We calculated the ionisation energy and band gap of 10 films with (11-20) faces with PBE0@PBE in GPAW 26.7.0, and the table summarizes the results. All structures used here were first relaxed with PBEsol.

```
crystal           crystal structure                    film  ionisation energy (eV)  band gap (eV)
AlAs(11-20)                wurtzite                   6.0 Å                     6.2          2.287
CaPbTe2(11-20)                 R-3m                   9.0 Å                     5.3          2.651
Cd2PI(11-20)                   P3m1                   6.5 Å                     6.2          2.977
Al2GaAs2P(11-20)               P3m1                   4.0 Å                     6.4          3.294
MgZnO2(11-20)                  R-3m                   7.5 Å                     6.5          3.344
Be2CdHgS4(11-20)               P3m1                   5.6 Å                     7.0          3.760
AlGaB2N4(11-20)                P3m1                   7.2 Å                     6.3          4.151
AlBN2(11-20)                      –  9 Å, Al at the surface                     6.4          4.646
LiAlO2(11-20)                  R-3m                   4.2 Å                     6.9          4.900
MgGeO3(11-20)                   R-3                   9.9 Å                     8.7          5.132
```

The band gap and the ionisation energy tend to go together in this table: a larger band gap usually comes with a higher ionisation energy. Compare AlGaB2N4(11-20) with MgZnO2(11-20). Although AlGaB2N4(11-20) has the larger band gap (4.151 eV versus 3.344 eV), its ionisation energy of 6.3 eV is lower than the 6.5 eV of MgZnO2(11-20).